Calculations with WC in SIESTA gave the minimum direct gap and density of 9 crystals of three elements. These values are collected in the table.

| crystal | structure | minimum direct gap (eV) | density (g/cm³) |
|---|---|---|---|
| Na2LiF3 | P-3m1 | 6.7 | 2.742 |
| CaHI | P6_3/mmc | 3.3 | 4.329 |
| ZrSiO4 | I4_1/amd | 4.8 | 4.643 |
| BaSrF4 | P4/mmm | 6.9 | 4.685 |
| AlGa2N3 | Cmc2_1 | 2.7 | 5.154 |
| Y3NbO7 | Cmmm | 2.7 | 5.363 |
| ZrTiO4 | P-4m2 | 2.4 | 5.388 |
| NaNbSe2 | P6_3/mmc | 1.2 | 5.578 |
| Zr3Sn3N8 | R-3m | 1.7 | 6.444 |

Crystals with a higher density mostly have a smaller minimum direct gap. BaSrF4 and CaHI break the tendency. With 4.685 g/cm³, the density of BaSrF4 is higher than the 4.329 g/cm³ of CaHI. Its minimum direct gap, 6.9 eV, is larger than the 3.3 eV of CaHI. Zr3Sn3N8 has the highest density in the table, at 6.444 g/cm³. Na2LiF3 has the lowest, at 2.742 g/cm³.